## Computed minimum direct gap and effective electron mass of crystals that contain indium

We calculated minimum direct gap and effective electron mass for 14 crystals that contain indium. The method was SCAN. The program was GPAW 26.7.0. The results are listed below. Geometries were taken from an r2SCAN relaxation done beforehand. The column of mean atomic mass comes from the chemical formula alone.

| crystal | structure | mean atomic mass (u) | minimum direct gap (eV) | electron mass (mₑ) |
|---|---|---|---|---|
| GaInN2 | P3m1 | 53.1 | 0.6 | 0.08 |
| In5AsP4 | Cm | 77.3 | 0.7 | 0.05 |
| Ga2InAs2P | Imm2 | 72.5 | 0.8 | 0.05 |
| YScIn2N4 | P4mm | 52.4 | 1.1 | 0.35 |
| Al2Ga3InP6 | P3m1 | 47.0 | 1.6 | 0.40 |
| AlGaInN3 | Cm | 42.3 | 1.7 | 0.18 |
| YScInN3 | Imm2 | 48.5 | 2.0 | 0.43 |
| Li2GaInS4 | I-42m | 40.8 | 2.5 | 0.25 |
| Zn2Ga3InO8 | R-3m | 41.6 | 2.6 | 0.24 |
| In2SiGeO7 | Cm | 40.2 | 3.1 | 0.32 |
| AlGa2InO6 | R3 | 37.7 | 3.5 | 0.26 |
| Sc3Zn2InO8 | R-3m | 36.3 | 3.5 | 0.36 |
| Zn2Al3InO8 | R-3m | 32.5 | 3.5 | 0.32 |
| Na3InF6 | Fm-3m | 29.8 | 5.6 | 0.58 |

The minimum direct gap ranges from 0.6 eV for GaInN2 to 5.6 eV for Na3InF6. Crystals with a higher mean atomic mass mostly have a smaller minimum direct gap. In5AsP4 and GaInN2 are one exception to this. The mean atomic mass of In5AsP4 is higher (77.3 u against 53.1 u). Its minimum direct gap is larger (0.7 eV against 0.6 eV). The 3 crystals that contain phosphorus have a mean minimum direct gap of 1.0 eV. The others have a mean of 2.7 eV.